Band gaps of crystals of space group R3

Listed below are 8 crystals of space group R3. Their band gaps were calculated in VASP 6.6.1 with PBEsol. Crystal structures relaxed with LDA before these calculations. Mean atomic mass comes from the formula alone.

| crystal | band gap (eV) | mean atomic mass (u) |
|---|---|---|
| Al3GaO6 | 5.132 | 24.67 |
| Mg2GeSnO6 | 3.471 | 33.59 |
| ScAlGaInO6 | 3.320 | 35.25 |
| Zn2GeSnO6 | 2.040 | 41.81 |
| Cd2GeSnO6 | 1.500 | 51.22 |
| Cu2GeSnO6 | 0.000 | 41.44 |
| Ga2In2Bi3F3 | 0.000 | 105.30 |
| Ga2In2P3F3 | 0.000 | 51.90 |

Mostly, a crystal with a higher mean atomic mass has a smaller band gap. Against the trend, Cd2GeSnO6 has a higher mean atomic mass than Cu2GeSnO6, 51.22 u against 41.44 u, while its band gap of 1.500 eV is larger than the 0.000 eV of Cu2GeSnO6.